**Crystals that contain carbon: transverse speed of sound and minimum optical phonon frequency**

This table gives transverse speed of sound and minimum optical phonon frequency for 11 crystals that contain carbon. None of these values are measured. They come from PET-OMat-S calculations carried out in UPET.

```json
[
  {"crystal": "Si3Ge3PbC (R3m)", "transverse speed of sound (km/s)": 2.37, "min. optical phonon at Γ (cm⁻¹)": 53.1},
  {"crystal": "ZrAl2W3C2 (P3m1)", "transverse speed of sound (km/s)": 3.00, "min. optical phonon at Γ (cm⁻¹)": 58.4},
  {"crystal": "V2GaC (R3m)", "transverse speed of sound (km/s)": 4.31, "min. optical phonon at Γ (cm⁻¹)": 127.9},
  {"crystal": "TaNb2CN2 (P3m1)", "transverse speed of sound (km/s)": 4.36, "min. optical phonon at Γ (cm⁻¹)": 129.0},
  {"crystal": "Nb4WCN4 (P3m1)", "transverse speed of sound (km/s)": 4.54, "min. optical phonon at Γ (cm⁻¹)": 88.9},
  {"crystal": "Zr4CN3 (I4/mmm)", "transverse speed of sound (km/s)": 4.58, "min. optical phonon at Γ (cm⁻¹)": 157.8},
  {"crystal": "Ta2V3CN4 (Amm2)", "transverse speed of sound (km/s)": 4.75, "min. optical phonon at Γ (cm⁻¹)": 117.1},
  {"crystal": "TiNb2CN2 (Amm2)", "transverse speed of sound (km/s)": 4.89, "min. optical phonon at Γ (cm⁻¹)": 206.3},
  {"crystal": "Ti3V2C2N3 (R3m)", "transverse speed of sound (km/s)": 5.31, "min. optical phonon at Γ (cm⁻¹)": 106.8},
  {"crystal": "Al2CO (P-4m2)", "transverse speed of sound (km/s)": 5.83, "min. optical phonon at Γ (cm⁻¹)": 299.9},
  {"crystal": "Si5SnC6 (R3)", "transverse speed of sound (km/s)": 6.28, "min. optical phonon at Γ (cm⁻¹)": 188.2}
]
```

Looking at the transverse speed of sound column, the largest value is 6.28 km/s for Si5SnC6 and the smallest is 2.37 km/s for Si3Ge3PbC. Crystals with a higher minimum optical phonon frequency mostly have a higher transverse speed of sound as well, though this is a tendency and not a strict rule. Compare TaNb2CN2 with Ti3V2C2N3. Although TaNb2CN2 has the higher minimum optical phonon frequency (129.0 cm⁻¹ versus 106.8 cm⁻¹), its transverse speed of sound of 4.36 km/s is lower than the 5.31 km/s of Ti3V2C2N3.